**A computational survey of minimum direct gaps in crystals that contain lead**

Using GPAW at the MS2 level, I obtained the minimum direct gaps for 17 crystals that contain lead, as tabulated below. For the crystal structures, I relied on a prior relaxation performed with PBE. I list the mean atomic mass for reference. It follows from the chemical formula rather than from the calculations.

| crystal | mean atomic mass (u) | minimum direct gap (eV) |
|---|---|---|
| PbS (rock salt) | 119.63 | 0.5 |
| RbPbIBr2 (P4/mmm) | 115.88 | 1.5 |
| Ta2PbO6 (R3) | 73.90 | 3.4 |
| PbTe (rock salt) | 167.40 | 0.8 |
| CsPbBr3 (cubic perovskite) | 115.96 | 1.9 |
| Pb3Se2S (P-3m1) | 135.27 | 0.5 |
| Pb8Te3Se3S2 (Pm) | 146.34 | 1.0 |
| Nb2PbO6 (R3) | 54.33 | 3.0 |
| SiPbC2 (I-42d) | 64.83 | 1.6 |
| PbTiO3 (cubic perovskite) | 60.61 | 1.9 |
| PbSb2O6 (R-3m) | 60.75 | 2.5 |
| Ba2TiPbO6 (P4/mmm) | 62.57 | 1.3 |
| ZnPb2S3 (P3m1) | 95.99 | 1.7 |
| Cs2SnPbI6 (P4/mmm) | 135.31 | 0.8 |
| TiSnPb2O6 (R3m) | 67.70 | 2.7 |
| ZrTi2Pb3O9 (P4mm) | 63.50 | 2.9 |
| Pb2SeS (R-3m) | 131.36 | 0.5 |

Averaged over the 7 crystals that contain oxygen, the minimum direct gap is 2.5 eV. The remaining crystals average 1.1 eV. I observe a tendency for the mean atomic mass to decrease as the minimum direct gap increases, with some exceptions. An exception: Ta2PbO6 has a larger minimum direct gap than PbTiO3 (3.4 eV against 1.9 eV), yet its mean atomic mass of 73.90 u is higher than the 60.61 u of PbTiO3. CsPbBr3 is a further exception: its minimum direct gap is larger than that of Ba2TiPbO6 (1.9 eV against 1.3 eV), yet its mean atomic mass is higher than that of Ba2TiPbO6 (115.96 u against 62.57 u).